The following table gives 9 crystals that contain potassium together with their birefringence and maximum zone-centre phonon frequency without LO shift, as obtained from PBEsol calculations run in the unnamed plane-wave code.

| crystal | birefringence, extraordinary less ordinary index | max. phonon at Γ, no LO shift (cm⁻¹) |
|---|---|---|
| K2SiF6 (Fm-3m) | 0.000 | 716.95 |
| KMgF3 (cubic perovskite) | 0.000 | 462.03 |
| K2TaSbO6 (Fm-3m) | 0.000 | 867.79 |
| KLiSe (P4/nmm) | -0.052 | 371.16 |
| K4Br3Cl (Im-3m) | 0.000 | 125.01 |
| K2NaAlF6 (Fm-3m) | 0.000 | 574.12 |
| KNbO3 (P4mm) | -0.225 | 586.44 |
| KNbO3 (R-3) | -0.353 | 771.61 |
| KH (rock salt) | 0.000 | 466.42 |

If you compare the maximum zone-centre phonon frequency without LO shift with the birefringence crystal by crystal, no clear trend appears. K2TaSbO6 stands out with the highest maximum zone-centre phonon frequency without LO shift in the table (867.79 cm⁻¹), while the lowest maximum zone-centre phonon frequency without LO shift belongs to K4Br3Cl (125.01 cm⁻¹).